We calculated the c-axis Drude plasma energy and formation energy of 10 crystals that contain tin at the PBEsol level with VASP. The values are listed in the table below.

| crystal | c-axis Drude plasma energy (eV) | formation energy (eV/atom) |
|---|---|---|
| Ni3AuSn2 (P6/mmm) | 6.19 | -0.147 |
| SiSn3 (P-4m2) | 8.29 | 0.101 |
| Ni3Sn (I4/mmm) | 6.34 | -0.206 |
| In2Ni2SnSb (P-4m2) | 4.15 | -0.193 |
| In2Cu2SnSb (P-4m2) | 6.75 | 0.001 |
| SrMg2InSn (I4mm) | 2.81 | -0.418 |
| Ni3Sn2Sb (P6/mmm) | 6.15 | -0.240 |
| NiAuSnBi (P3m1) | 5.09 | -0.151 |
| Ga2Sn (P6_3/mmc) | 9.65 | 0.037 |
| InAuPtSn (P3m1) | 4.98 | -0.392 |

As a rule, though not in every case, the c-axis Drude plasma energy is higher for crystals whose formation energy is higher. A comparison of In2Ni2SnSb and Ni3Sn2Sb runs against this tendency. In2Ni2SnSb has the higher formation energy of the two (-0.193 eV/atom against -0.240 eV/atom), while its c-axis Drude plasma energy (4.15 eV) is lower than that of Ni3Sn2Sb (6.15 eV).